**Comparing maximum atomic spin moment, maximum shift of a host atom, defect formation energy and outward shift of the neighbours across zirconium vacancies**

I calculated the maximum atomic spin moment, maximum shift of a host atom, defect formation energy and outward shift of the neighbours of 9 zirconium vacancies with r2SCAN. The program used was VASP 6.6.1. The results are collected in the table.

| crystal | crystal structure | defect | max. spin moment of an atom (μB) | max. shift of a host atom (Å) | defect formation energy (eV) | mean outward shift of neighbours (Å) |
|---|---|---|---|---|---|---|
| Zr2HfTiO8 | I-4 | Zr vacancy (4-fold site), cell of 23 atoms | 0.60 | 0.48 | 17.33 | 0.38 |
| ZrO2 | P4_2/nmc | Zr vacancy, cell of 23 atoms | 0.68 | 0.29 | 16.84 | 0.02 |
| ZrFe2 | cubic Laves | Zr vacancy, cell of 23 atoms | 2.51 | 0.29 | 2.69 | −0.05 |
| Cs2ZrI3Br3 | R3m | Zr vacancy, cell of 35 atoms | 0.65 | 1.75 | 9.03 | −0.07 |
| BaZr2PbO6 | I4mm | Zr vacancy, cell of 29 atoms | 0.72 | 0.20 | 17.57 | 0.06 |
| Zr3GeO8 | I-42m | Zr vacancy (4-fold site), cell of 23 atoms | 0.69 | 0.31 | 17.11 | −0.03 |
| Zr3SiO8 | P-43m | Zr vacancy, cell of 47 atoms | 0.66 | 0.28 | 16.68 | −0.02 |
| ZrHfO4 | I4_1/a | Zr vacancy, cell of 23 atoms | 0.67 | 0.24 | 16.91 | 0.03 |
| Li2ZrTeO6 | R3 | Zr vacancy, cell of 39 atoms | 0.65 | 2.44 | 17.04 | 0.05 |

Most crystals with a higher defect formation energy also show a larger outward shift of the neighbours. This does not have to hold for every pair. The trend does not hold for the Zr vacancy in Zr3GeO8 and the Zr vacancy in ZrO2. The Zr vacancy in Zr3GeO8 has a defect formation energy of 17.11 eV, while the Zr vacancy in ZrO2 has 16.84 eV. However, the Zr vacancy in Zr3GeO8 has an outward shift of the neighbours of −0.03 Å, which is smaller than the 0.02 Å of the Zr vacancy in ZrO2. The defect formation energy of the Zr vacancy in Zr2HfTiO8 (17.33 eV) is almost equal to that of the Zr vacancy in Li2ZrTeO6 (17.04 eV). Yet the outward shift of the neighbours differs clearly, with 0.38 Å for the Zr vacancy in Zr2HfTiO8 and 0.05 Å for the Zr vacancy in Li2ZrTeO6. Every defect in this list is neutral. Atoms are exchanged with the pure elements to form it, and the energies are given on that basis.